**Crystals of space group C2 compared by band gap and formation energy**

For 9 crystals of space group C2, band gap and formation energy were calculated with AM05, using SIESTA. The results are collected below.

```
crystal      band gap (eV)  formation energy (eV/atom)
Ti2SnO6                3.4                      −2.392
KNa2Ti2AgO6            2.0                      −2.235
V2MnCdO7               0.7                      −2.112
BaLaBiCl8              2.9                      −1.947
Hf3WSi2                0.0                      −0.658
GaIn3Te2Se2            0.0                      −0.367
MnCrP8                 0.0                      −0.361
TaCrP8                 0.0                      −0.350
Ga3In5P8               0.3                      −0.058
```

- Most crystals with a larger band gap have a lower formation energy, with some exceptions.
- Ga3In5P8 and Hf3WSi2 go against this. Ga3In5P8 has the larger band gap (0.3 eV against 0.0 eV), yet its formation energy, −0.058 eV/atom, is higher than that of Hf3WSi2, −0.658 eV/atom.
- Crystals that contain oxygen, 3 in number, average 2.0 eV in band gap, compared with 0.5 eV for the rest.